# The lattice parameter a, density and band gap of crystals of space group P6_3mc as calculated

Here we gather the calculated lattice parameter a, density and band gap of 8 crystals of space group P6_3mc. Every value was obtained with rVV10 using the unnamed code.

| crystal | a (Å) | density (g/cm³) | band gap (eV) |
|---|---|---|---|
| AlSe | 3.81 | 3.4 | 1.11 |
| MoS2 | 3.24 | 4.8 | 0.00 |
| VS2 | 3.23 | 3.6 | 0.00 |
| ZrS2 | 3.71 | 3.7 | 0.92 |
| PtS2 | 3.61 | 7.2 | 0.66 |
| WS2 | 3.25 | 7.4 | 0.00 |
| SnS2 | 3.74 | 4.3 | 0.84 |
| GaSe | 3.85 | 4.8 | 0.34 |

Crystals with a larger band gap tend to have a larger lattice parameter a as well, although this is a tendency rather than a strict rule. A counterexample is provided by ZrS2, whose band gap of 0.92 eV is larger than the 0.34 eV of GaSe, while its lattice parameter a (3.71 Å) is nevertheless smaller than the 3.85 Å of GaSe. The two ends of the table in lattice parameter a are GaSe, with 3.85 Å, and VS2, with 3.23 Å, the former having the largest lattice parameter a and the latter the smallest lattice parameter a.